Minimum direct gap and mean nearest-neighbour distance of crystals that contain silicon

The values of minimum direct gap and mean nearest-neighbour distance below were calculated, not measured. They cover 11 crystals that contain silicon and were obtained with r2SCAN in GPAW.

```
crystal    structure  minimum direct gap (eV)  mean nearest-neighbour distance (Å)
Cs2SiF6        Fm-3m                      8.1                               2.0371
SiO2            Ama2                      6.4                               1.6211
SiO2        P6_3/mmc                      6.1                               1.6108
Y2SiGeO7          Cm                      5.2                               1.7853
Si3GeO8         Pmmm                      4.8                               1.7860
LaNbSi2O8      I-4m2                      2.8                               1.7467
Si6GeC5         P31m                      1.9                               1.9425
Si2GeSn         Pmm2                      0.6                               2.4563
Si7Sn           Amm2                      0.5                               2.3844
Si5Ge6Sn          Cm                      0.5                               2.4176
Ti3SiGe4        P3m1                      0.3                               2.4750
```

- Cs2SiF6 has the largest minimum direct gap in the table, at 8.1 eV. Ti3SiGe4 has the smallest, at 0.3 eV.
- Sorting by the mean nearest-neighbour distance roughly sorts the crystals by the minimum direct gap in reverse.
- The tendency does not hold for Cs2SiF6 and LaNbSi2O8. Cs2SiF6 has a larger mean nearest-neighbour distance (2.0371 Å vs. 1.7467 Å). Its minimum direct gap is nonetheless larger (8.1 eV vs. 2.8 eV).
- Averaged over the 3 crystals that contain tin, the minimum direct gap is 0.5 eV. The remaining crystals give 4.5 eV.